## Table of effective electron mass and mean nearest-neighbour distance for crystals that contain copper

Calculations with PBEsol in VASP give the effective electron mass and mean nearest-neighbour distance of the 8 crystals that contain copper shown in the table.

\begin{tabular}{lrr}
\hline
crystal & electron mass (mₑ) & mean nearest-neighbour distance (Å) \\
\hline
CsCuCl3 (C222\_1) & 3.62 & 2.49 \\
CuBiC2O6 (R-3) & 1.51 & 1.50 \\
TiCu2HgS4 (I-42m) & 0.64 & 2.31 \\
AlCuO2 (Pna2\_1) & 0.62 & 1.82 \\
GaIn3Cu4O8 (P-3m1) & 0.48 & 1.91 \\
RbKCu6S4 (Cm) & 0.22 & 2.41 \\
ZnCu2SiSe2S2 (C2) & 0.14 & 2.24 \\
ZnCdCu4Si2Se8 (Pm) & 0.08 & 2.35 \\
\hline
\end{tabular}

The mean nearest-neighbour distance is largest for CsCuCl3 and smallest for CuBiC2O6, at 2.49 Å and 1.50 Å respectively. Knowing the mean nearest-neighbour distance of a crystal in this table says little about its effective electron mass.